Results for sheets that contain bromine: band gap, electron affinity and ionisation energy

This table holds calculated band gap, electron affinity and ionisation energy for 16 sheets that contain bromine. The calculations used HSE06@PBE and were run in GPAW. The crystal structures used here had been relaxed beforehand with PBE+D3(BJ).

```
crystal              form  band gap (eV)  electron affinity (eV)  ionisation energy (eV)
In2PBr       single layer           0.64                     5.1                   5.785
NbInP2Br2    single layer           0.84                     5.2                   5.995
Re3Te2Se2Br  single layer           1.29                     4.8                   6.078
NbSeSBr2     single layer           2.33                     3.2                   5.562
ZnGeBr6          2 layers           2.43                     5.3                   7.740
GaAgBr4      single layer           2.62                     4.4                   7.029
ZnSnBr6          2 layers           3.00                     4.9                   7.926
SbBr3        single layer           3.21                     3.9                   7.145
LiBiBr4          2 layers           3.27                     4.2                   7.490
HfBrN            2 layers           3.35                     3.5                   6.807
InBr3            2 layers           3.81                     4.3                   8.065
ZnCdBr4          2 layers           4.21                     3.6                   7.829
CaCdBr4          3 layers           4.28                     3.8                   8.135
MgZnBr4          2 layers           4.67                     3.3                   7.951
CaHBr        single layer           5.56                     1.9                   7.449
Mg2Br3Cl     single layer           6.12                     2.0                   8.123
```

- Where the ionisation energy is higher, the band gap is mostly larger too.
- ZnGeBr6 does not follow this: its ionisation energy is higher than that of HfBrN (7.740 eV against 6.807 eV), yet its band gap is smaller (2.43 eV against 3.35 eV).
- ZnSnBr6 and CaHBr likewise do not follow the tendency. With 7.926 eV against 7.449 eV, ZnSnBr6 has the higher ionisation energy, while its band gap, 3.00 eV, is smaller than the 5.56 eV of CaHBr.